The table lists the Fermi velocity and mean nearest-neighbour distance of 10 crystals of two elements, calculated with PBE+D4 in CP2K.

| crystal | structure | mean Fermi velocity (×10⁵ m/s) | mean nearest-neighbour distance (Å) |
|---|---|---|---|
| CdAu | CsCl type | 15.4 | 2.892 |
| Li2Zn | R3m | 8.8 | 2.804 |
| GaSe | NiAs type | 8.7 | 2.745 |
| ZnAu | R-3m | 10.9 | 2.740 |
| ZnAu | CsCl type | 15.2 | 2.723 |
| ZnCu | R-3m | 11.5 | 2.586 |
| AuSe | C2/m | 5.3 | 2.502 |
| AuSe | wurtzite | 4.9 | 2.501 |
| LaH2 | fluorite | 5.6 | 2.415 |
| CuO | P4_2/mmc | 3.0 | 1.953 |

Of all entries, CdAu has the largest mean nearest-neighbour distance, at 2.892 Å. CuO has the smallest, at 1.953 Å. Where the mean nearest-neighbour distance is larger, the Fermi velocity is mostly higher too.

The trend does not hold for Li2Zn against ZnAu (CsCl type). Although Li2Zn has a larger mean nearest-neighbour distance, 2.804 Å compared with 2.723 Å, its Fermi velocity of 8.8 ×10⁵ m/s is lower than the 15.2 ×10⁵ m/s of ZnAu (CsCl type). A further exception is GaSe, which has a larger mean nearest-neighbour distance than ZnCu (2.745 Å against 2.586 Å), yet its Fermi velocity is lower: 8.7 ×10⁵ m/s against 11.5 ×10⁵ m/s. The mean nearest-neighbour distance hardly separates GaSe (2.745 Å) from ZnAu (CsCl type) (2.723 Å). Their Fermi velocities, 8.7 ×10⁵ m/s and 15.2 ×10⁵ m/s, differ distinctly.